Computed formation energy and mean nearest-neighbour distance of crystals that contain arsenic

The table lists the formation energy and mean nearest-neighbour distance of 7 crystals that contain arsenic, which we calculate with PBE in the unnamed plane-wave code.

```
crystal              formation energy (eV/atom)  mean nearest-neighbour distance (Å)
Li4CuAgAs2 (R3m)                         -0.475                               2.6159
GaIn4As5 (R3m)                           -0.245                               2.6191
LaFe2Ir2As12 (C2/m)                      -0.463                               2.4370
GaB6As (C2)                               0.026                               1.8234
Ge3Sn3As8 (R-3m)                          0.191                               2.6033
Ga3InAs4 (P3m1)                          -0.286                               2.5135
NbCrW2As2 (P4mm)                         -0.046                               2.6145
```

The mean nearest-neighbour distance does not follow the formation energy in any clear way across these crystals. Among the crystals, Ge3Sn3As8 reaches the highest formation energy with 0.191 eV/atom, while Li4CuAgAs2 shows the lowest formation energy with -0.475 eV/atom.